The table listed the degree of spin polarisation near the Fermi level, net spin moment per atom and density of states near the Fermi level of 11 crystals that contain strontium, calculated with LDA in SIESTA. The crystal structures had been relaxed beforehand with PBEsol.

| crystal | degree of spin polarisation (%) | net moment per atom (μB) | DOS within 0.2 eV of the Fermi level (states/eV per atom) |
|---|---|---|---|
| Sr2HfRuO6 (I4/m) | 71.67 | 0.2 | 0.30 |
| Sr3Fe2O5 (Immm) | 69.19 | 0.5 | 0.49 |
| Sr2ZrRuO6 (I4/m) | 68.72 | 0.2 | 0.30 |
| Sr2FeNiO6 (Fm-3m) | 58.35 | 0.4 | 0.49 |
| SrCoCO2 (P4/mmm) | 42.30 | 0.1 | 0.70 |
| SrCoNO2 (P4/mmm) | 32.73 | 0.1 | 0.76 |
| Sr2TaRuO6 (P4/mmm) | 13.80 | 0.1 | 0.34 |
| Sr2RuSnO6 (P4/mmm) | 7.70 | 0.1 | 0.45 |
| Sr2MnBiO6 (Fm-3m) | 5.28 | 0.3 | 0.16 |
| SrCaTaFeO6 (F-43m) | 2.50 | 0.4 | 0.33 |
| Sr2ZrRuO6 (P4/mmm) | 1.35 | 0.0 | 0.48 |

In these data, the net spin moment per atom did not follow the density of states near the Fermi level in any recognisable way.